Crystals that contain carbon: effective hole mass, formation energy and minimum direct gap

The following table gathers 15 crystals that contain carbon, together with their effective hole mass, formation energy and minimum direct gap as calculated at the PBE level in VASP. Keep in mind that the mean atomic mass needs no calculation at all: the formula alone determines it.

\begin{tabular}{lrrrrr}
\hline
crystal & structure & hole mass (mₑ) & formation energy (eV/atom) & minimum direct gap (eV) & mean atomic mass (u) \\
\hline
BaMgC2O6 & R-3c & 4.42 & -2.198 & 4.5 & 28.2 \\
ScZnAlC2 & P-4m2 & 2.15 & 0.335 & 0.6 & 32.3 \\
SiC5N8 & I-4 & 1.75 & 0.455 & 1.2 & 14.3 \\
TiSi5C6 & R3 & 1.60 & -0.189 & 2.1 & 21.7 \\
CO2 & P4\_12\_12 & 1.47 & -0.841 & 6.7 & 14.7 \\
Cd4CCl4 & I4/mmm & 1.43 & -0.285 & 0.8 & 67.1 \\
ZrSi7C8 & R3m & 0.91 & -0.174 & 1.1 & 24.0 \\
TiSi4C5 & I-4m2 & 0.62 & -0.182 & 1.0 & 22.0 \\
LiAlC & P6\_3/mmc & 0.61 & 0.024 & 1.8 & 15.3 \\
Si4GeC5 & Cm & 0.47 & -0.138 & 2.0 & 24.5 \\
HfSnC2 & P3m1 & 0.38 & 0.179 & 1.2 & 80.3 \\
GeSnC14 & P-4m2 & 0.37 & 1.011 & 1.9 & 22.5 \\
GeSnC14 & P-42m & 0.37 & 1.013 & 1.8 & 22.5 \\
GeSnC2 & P3m1 & 0.34 & 0.643 & 1.3 & 53.8 \\
Ge3Pb2C5 & C2 & 0.23 & 0.847 & 0.9 & 69.2 \\
\hline
\end{tabular}

The effective hole mass ranges from 0.23 mₑ for Ge3Pb2C5 up to 4.42 mₑ for BaMgC2O6. Crystals with a larger effective hole mass tend to have a lower formation energy.

You can see an exception in ScZnAlC2 and TiSi4C5: ScZnAlC2 has the larger effective hole mass of the two, 2.15 mₑ compared with 0.62 mₑ, and still its formation energy (0.335 eV/atom) is higher than that of TiSi4C5 (-0.182 eV/atom). Another counterexample is found in SiC5N8 and ZrSi7C8, since SiC5N8 has the larger effective hole mass of the two (1.75 mₑ, compared with 0.91 mₑ for ZrSi7C8) and yet its formation energy, 0.455 eV/atom, is higher than the -0.174 eV/atom of ZrSi7C8.